Density and volume per atom of crystals of two elements

Calculations with MACE-MPA-0 in MACE 0.3.16 give the density and volume per atom shown here. The set holds 13 crystals of two elements.

| crystal | density (g/cm³) | volume per atom (Å³) |
|---|---|---|
| W4Mo (C2/m) | 17.31 | 15.95 |
| Ni5Au2 (C2/m) | 12.63 | 12.91 |
| Ga2O3 (Cmcm) | 6.49 | 9.60 |
| PdTe2 (Pa-3) | 7.98 | 25.07 |
| W3Mo (Cmcm) | 16.87 | 15.93 |
| AuSn (P2_1/m) | 11.47 | 22.85 |
| CoGe2 (CdI2 type) | 7.46 | 15.15 |
| ScPt5 (P6/mmm) | 15.78 | 17.90 |
| InTl (Imma) | 9.03 | 29.35 |
| ScCu (CsCl type) | 5.19 | 17.34 |
| AgRu3 (Cmmm) | 11.71 | 14.57 |
| Cd3Pd (Cu3Au type) | 9.54 | 19.30 |
| Zn3Pt (P-6m2) | 10.87 | 14.94 |

Compare density with volume per atom. No clear pattern emerges in this table. Here is the rule. Mean atomic mass over volume per atom gives the density. In u and Å³, the result times 1.6605 is in g/cm³. At the top of the range is InTl, with the largest volume per atom: 29.35 Å³. At the bottom is Ga2O3, with 9.60 Å³.